This table covers band gap, mean nearest-neighbour distance and layer spacing for 9 sheets that contain chlorine. The numbers come from calculations. They were run in Quantum ESPRESSO with rev-vdW-DF2.

| crystal | form | band gap (eV) | mean nearest-neighbour distance (Å) | layer spacing (Å) |
|---|---|---|---|---|
| YCl | 2 layers | 0.000 | 2.765 | 9.345 |
| MgCl2 | 4 layers | 5.537 | 2.514 | 5.834 |
| AgPb4ClO4 | 2 layers | 2.595 | 2.303 | 6.298 |
| CaCl2 | 3 layers | 5.323 | 2.744 | 5.718 |
| CdCl2 | parallel, Cl over Cd | 3.570 | 2.659 | 5.886 |
| ZnGeCl6 | 2 layers | 2.311 | 2.345 | 5.816 |
| PbCl2 | parallel, Cl over Cl | 2.979 | 2.924 | 6.718 |
| GaCCl | 2 layers | 0.000 | 2.015 | 9.779 |
| CdSiCl6 | 2 layers | 3.581 | 2.292 | 5.694 |

A larger band gap mostly goes with a smaller layer spacing. The link is not strict. Not every pair fits. MgCl2 has the larger band gap, 5.537 eV compared with 3.581 eV for CdSiCl6. Its layer spacing, 5.834 Å, is larger than the 5.694 Å of CdSiCl6.